Each row of the table belongs to one of 9 crystals that contain ruthenium and gives Poisson's ratio and transverse speed of sound, calculated with PET-OMat-S in UPET.

```
crystal      structure  Poisson's ratio  transverse speed of sound (km/s)
VRuSi            P-62m             0.33                             3.341
InRu         CsCl type             0.31                             2.516
TiNb3Al4Ru8       R-3m             0.29                             3.467
TiCuRu2         P4/mmm             0.32                             2.964
CoNiIrRuSi8       P2/m             0.39                             2.482
Al3CoNiRu         P3m1             0.29                             3.621
Al6NiPt3Ru2         Cm             0.34                             2.598
CoRu2Mo          P-6m2             0.29                             3.186
Al3Cu3Ru4           Cm             0.35                             2.638
```

Looking at the transverse speed of sound alone, the range runs from 2.482 km/s for CoNiIrRuSi8 to 3.621 km/s for Al3CoNiRu. As a rule, a higher transverse speed of sound goes with a lower Poisson's ratio in this table. Compare VRuSi with InRu: VRuSi has the higher transverse speed of sound, 3.341 km/s against 2.516 km/s, and still its Poisson's ratio (0.33) is higher than that of InRu (0.31). For InRu and CoNiIrRuSi8, similar values of transverse speed of sound, 2.516 km/s and 2.482 km/s, come with distinct values of Poisson's ratio, 0.31 and 0.39. As with any calculation of this kind, there is no indication of whether all these crystals can be made. Some exist only on paper.